Calculations with r2SCAN in the unnamed code give the mean nearest-neighbour distance and density of the 10 crystals of space group I-4 that contain selenium collected in the table.

| crystal | mean nearest-neighbour distance (Å) | density (g/cm³) |
|---|---|---|
| LiIn2CuSe4 | 2.488 | 5.05 |
| ZnGa2Se4 | 2.428 | 5.10 |
| AlGaCu2Se4 | 2.412 | 5.16 |
| ZnGePbSe4 | 2.477 | 5.26 |
| ZnCu2SiSe4 | 2.353 | 5.27 |
| BeCu2GeSe4 | 2.304 | 5.38 |
| InAgGeSe4 | 2.455 | 5.43 |
| BeCd4Se5 | 2.451 | 5.46 |
| GaInCu2Se4 | 2.441 | 5.62 |
| Cu2ZnSnSe4 | 2.440 | 5.63 |

Knowing the density of a crystal in this table tells us little about its mean nearest-neighbour distance.